# Band gaps of crystals that contain titanium

I calculated the band gaps of 10 crystals that contain titanium with HSE06 in the unnamed plane-wave code, and the results are in the table below. The structures used here come from an earlier relaxation with PBE, not with the method used for these values. The mean atomic mass is given by the formula alone, so it is not a calculated result.

```
crystal,mean atomic mass (u),band gap (eV)
La2TiCoO6 (Fm-3m),48,0.00
TiPbN2 (P-6m2),71,0.00
Ti2Co2SbAs (P-4m2),68,1.49
TiWO5 (I4mm),45,1.99
ZrHfTi2N4O2 (P1),45,2.83
HfTiN2O (Cc),54,2.89
Sr2ZrTiO6 (P4/mmm),41,3.26
TiSnPb2O6 (I4mm),68,3.31
ZrTiO4 (I-4m2),34,3.68
TiO2 (C2/m),27,4.30
```

On the whole, the band gap tends to be smaller where the mean atomic mass is higher. TiSnPb2O6 and TiWO5 go against this. The mean atomic mass of TiSnPb2O6 is higher (68 u against 45 u), but its band gap is larger than that of TiWO5 (3.31 eV against 1.99 eV).